## Point defects in crystals that contain arsenic: density of states near the Fermi level and maximum shift of a host atom

For a first look at point defects in crystals that contain arsenic, the table shows the density of states near the Fermi level and maximum shift of a host atom of 12 of them, as calculated with PBE in VASP 6.6.1.

| crystal | crystal structure | defect | DOS within 0.4 eV of the Fermi level (states/eV per atom) | max. shift of a host atom (Å) |
|---|---|---|---|---|
| AlGaAsN | P3m1 | Al-on-Ga antisite, cell of 36 atoms | 0.105 | 0.04 |
| Na2Re2AsP | P4mm | As vacancy, +3% biaxial strain in the (001) plane, cell of 23 atoms | 0.601 | 0.51 |
| BaPd2As2 | I4/mmm | Ba vacancy, cell of 24 atoms | 0.566 | 0.10 |
| NiAsSe | P2_13 | Ni vacancy, cell of 23 atoms | 0.443 | 0.06 |
| AlInBAs3 | P3m1 | As-on-Al antisite, cell of 24 atoms | 0.172 | 0.19 |
| AlInSbAs | R3m | In-on-Al antisite, cell of 28 atoms | 0.069 | 0.16 |
| Ga4Sb3As | P3m1 | As-on-Ga antisite (site 4 of 4), cell of 32 atoms | 0.097 | 0.12 |
| Ga3Sb2As | P3m1 | Sb interstitial, cell of 25 atoms | 0.144 | 1.92 |
| Ni2SbAs | P-6m2 | As vacancy, cell of 31 atoms | 0.583 | 0.24 |
| Al2Ga2AsN3 | P3m1 | Al-on-As antisite, cell of 32 atoms | 0.157 | 0.20 |
| AlGa3AsN3 | P3m1 | N-on-As antisite, cell of 32 atoms | 0.095 | 0.19 |
| SrPd2As2 | I4/mmm | Pd vacancy, cell of 24 atoms | 0.467 | 0.05 |

Knowing the maximum shift of a host atom of a crystal here does not tell you much about its density of states near the Fermi level.